Below are calculated distance to the site's neighbours and change in volume per atom for 11 palladium-doped crystals. Method: PET-OMat-S, program: UPET 0.3.1.

| crystal | crystal structure | defect | mean distance to neighbours (Å) | change in volume (%) |
|---|---|---|---|---|
| ScInCu2O4 | P2/m | Pd-doped, cell of 32 atoms | 2.019 | 0.420 |
| BiFeO3 | R3c | Pd-doped, cell of 30 atoms | 2.071 | 0.264 |
| YNiC2 | Amm2 | Pd-doped, cell of 32 atoms | 2.081 | 1.672 |
| Cu3SbS4 | I-42m | Pd-doped, cell of 32 atoms | 2.371 | 0.916 |
| Fe7Co | Im-3m | Pd-doped, cell of 32 atoms | 2.544 | 1.771 |
| Al2CoNi | Heusler | Pd-doped, cell of 32 atoms | 2.566 | 1.648 |
| LaNi5 | P6/mmm | Pd-doped, cell of 36 atoms | 2.569 | 1.128 |
| RuSi | P4/mmm | Pd-doped, −0.8% biaxial strain in the (001) plane, cell of 32 atoms | 2.572 | 0.954 |
| Ni7Pt | Fm-3m | Pd-doped, cell of 32 atoms | 2.592 | 1.167 |
| Cu3Au | Cu3Au type | Pd-doped, cell of 32 atoms | 2.640 | -0.584 |
| Al2CoPt | P4/mmm | Pd-doped, cell of 32 atoms | 2.791 | -0.114 |

Pd-doped Al2CoPt has the largest distance to the site's neighbours in the table at 2.791 Å, and Pd-doped ScInCu2O4 the smallest at 2.019 Å. Distance to the site's neighbours and change in volume per atom show no clear connection in this set of crystals. Look at Pd-doped YNiC2 and Pd-doped Al2CoNi: change in volume per atom of 1.672 % and 1.648 %, nearly equal, distance to the site's neighbours of 2.081 Å and 2.566 Å, clearly not. Mean distance to the site's neighbours: 2.634 Å for the 3 crystals that contain cobalt, 2.364 Å for all others.